**Density of states near the Fermi level and Fermi velocity of crystals that contain tellurium**

This entry collects density of states near the Fermi level and Fermi velocity of 9 crystals that contain tellurium. We calculated everything with r2SCAN, using GPAW. Structures come from an earlier relaxation with PBE. The mean atomic mass is not a calculated result. It follows directly from the formula.

```
crystal            DOS within 0.2 eV of the Fermi level (states/eV per atom)  mean Fermi velocity (×10⁵ m/s)  mean atomic mass (u)
Hg2TeS (P4/mmm)                                                        0.428                           6.268                 140.2
MnCdTe2 (P4/mmm)                                                       0.210                           5.426                 105.6
InTe (rock salt)                                                       0.483                           9.402                 121.2
LaTe (rock salt)                                                       0.669                           6.770                 133.3
PdTe2 (CdI2 type)                                                      0.475                           6.213                 120.5
IrTe2 (CdI2 type)                                                      0.580                           5.555                 149.1
SnTe (WC type)                                                         0.358                           6.725                 123.2
InAuTe2 (R3m)                                                          0.217                           3.928                 141.7
ZnTe (NiAs type)                                                       0.237                           4.971                  96.5
```

Roughly speaking, density of states near the Fermi level follows Fermi velocity: a higher Fermi velocity mostly goes with a higher density of states near the Fermi level. Compare SnTe with IrTe2: Fermi velocity is 6.725 ×10⁵ m/s and 5.555 ×10⁵ m/s, density of states near the Fermi level is 0.358 states/eV per atom and 0.580 states/eV per atom. So SnTe has the higher Fermi velocity but the lower density of states near the Fermi level.